Below are Young's modulus, elastic constant C44, density and bulk modulus of 9 crystals of space group Fm-3m, calculated with PET-OMat-S using UPET.

```
crystal    Young's modulus (GPa)  C44 (GPa)  density (g/cm³)  bulk modulus (GPa)
K2NaWF6                       50         13              4.0               38.58
Na3Bi                         20         19              4.0               18.84
Li3Ag                         21         19              3.2               25.19
K2MgZnH6                      72         42              2.4               38.60
TaRuPb2O6                    168         51             10.0              176.98
Ca2NiMoO6                    169         59              4.6              141.52
Cu7Ge                        111         62              8.7              123.87
CdPt7                        141         70             19.2              216.64
Nd2AlFeO6                    290        120              7.1              202.09
```

CdPt7 tops the table in density with 19.2 g/cm³, while K2MgZnH6 sits at the bottom with 2.4 g/cm³. Where the bulk modulus is higher, the density is mostly higher as well. Compare K2MgZnH6 and Na3Bi: the bulk modulus of K2MgZnH6 is higher (38.60 GPa against 18.84 GPa), while its density is lower (2.4 g/cm³ against 4.0 g/cm³).